# Calculated electron affinity, ionisation energy and band gap of films that contain sulfur

The 6 films that contain sulfur in the table were treated with r2SCAN+D4 in VASP, and their electron affinity, ionisation energy and band gap are given as calculated. Before these calculations, the geometries were relaxed with PBEsol.

```
crystal          crystal structure    film  electron affinity (eV)  ionisation energy (eV)  band gap (eV)
InS(001)                      Pnnm   3.9 Å                   3.942                    5.74            1.8
Zn3Hg2SeS4(010)               Imm2   7.9 Å                   4.208                    5.53            1.3
MgZn2S3(100)                 I-4m2   5.8 Å                   3.254                    6.21            3.0
Lu2S3(0001)                   R-3c  12.0 Å                   4.929                    7.50            2.6
NaBiSeS(11-20)                 R3m   6.1 Å                   3.888                    4.77            0.9
BaAg2S2(11-20)               P-3m1   8.6 Å                   2.604                    4.12            1.5
```

Crystals with a higher ionisation energy tend to have a larger band gap as well. One departure from this trend concerns Zn3Hg2SeS4(010) and BaAg2S2(11-20). Although the ionisation energy of Zn3Hg2SeS4(010) is higher (5.53 eV versus 4.12 eV), its band gap is smaller (1.3 eV versus 1.5 eV).